The minimum direct gaps of 7 crystals of space group R3m that contain sulfur follow. They were calculated with FLEUR, using LDA. The crystal structures were relaxed beforehand with a different method, PBE+D3(BJ). Mean atomic mass comes from the chemical formula alone, not from the calculations.

| crystal | minimum direct gap (eV) | mean atomic mass (u) |
|---|---|---|
| InS | 0.5 | 73 |
| BiSb3S6 | 0.2 | 77 |
| WMoSe2S2 | 1.5 | 84 |
| As2Te2S | 0.3 | 87 |
| Sb2Te2S | 0.4 | 106 |
| Bi2TeSeS | 0.2 | 131 |
| Bi2Te2S | 0.5 | 141 |

- The minimum direct gap increases step by step in As2Te2S 0.3 eV, Sb2Te2S 0.4 eV, Bi2Te2S 0.5 eV. Only one element changes, down the group.
- The mean atomic mass does not predict the minimum direct gap here. No clear tendency is visible.
- Split the table. The 4 crystals that contain tellurium average 0.3 eV in minimum direct gap. The others average 0.7 eV.